Calculated lattice parameter a, band gap and density of crystals with the half-Heusler structure that contain antimony

Calculations with AM05 in SIESTA 5.4.2 give the lattice parameter a, band gap and density of the 7 crystals with the half-Heusler structure that contain antimony shown in the table. The mean atomic mass is not a calculated result but follows from the chemical formula.

```
crystal  mean atomic mass (u)  a (Å)  band gap (eV)  density (g/cm³)
TiRuSb                   90.2  6.115          0.000            7.864
MgCuSb                   69.9  6.207          0.000            5.821
TiFeSb                   75.2  5.885          0.000            7.349
LuNiSb                  118.5  6.165          0.284           10.075
ScNiSb                   75.1  6.020          0.339            6.864
LiZnSb                   64.7  6.349          0.780            5.037
TiCoSb                   76.2  5.816          1.157            7.718
```

Here band gap gives no clear indication of mean atomic mass.